For each of 9 films that contain gold, the table shows the net spin moment per atom, density of states near the Fermi level and work function. These figures were computed with r2SCAN, using VASP 6.6.1. Relaxation of the structures was done earlier, using PBEsol.

```
crystal,crystal structure,film,net moment per atom (μB),DOS within 0.2 eV of the Fermi level (states/eV per atom),work function (eV)
TiAu2(001),I4/mmm,4.2 Å,0.53,0.784,4.8
Ni2Au3(111),–,"12 Å, Ni at the surface",0.32,0.494,4.9
HfMnAu(001),–,"12 Å, Mn at the surface",1.59,0.502,3.6
MnAu4(110),I4/m,13.7 Å,0.88,0.314,4.8
MnAu2(001),I4/mmm,13.0 Å,1.47,0.381,4.7
Ni3Au2(0001),–,"10 Å, Au at the surface",0.42,0.927,4.9
Gd10Y5Au3Te12(001),–,"9 Å, Gd at the surface",2.50,0.494,2.9
Ni2Au(0001),–,"12 Å, Au at the surface",0.43,1.154,5.0
NdAu2Si2(100),I4/mmm,4.3 Å,0.68,0.797,4.2
```

Gd10Y5Au3Te12(001) has the largest net spin moment per atom in the table, 2.50 μB. The smallest net spin moment per atom belongs to Ni2Au3(111), at 0.32 μB. Where the net spin moment per atom is larger, the work function is mostly smaller. Not every crystal fits. Ni2Au(0001) has the larger net spin moment per atom (0.43 μB, against 0.32 μB for Ni2Au3(111)) but the larger work function (5.0 eV, against 4.9 eV). Of the crystals listed, 3 contain nickel. Their mean net spin moment per atom is 0.39 μB, while the remaining crystals average 1.27 μB.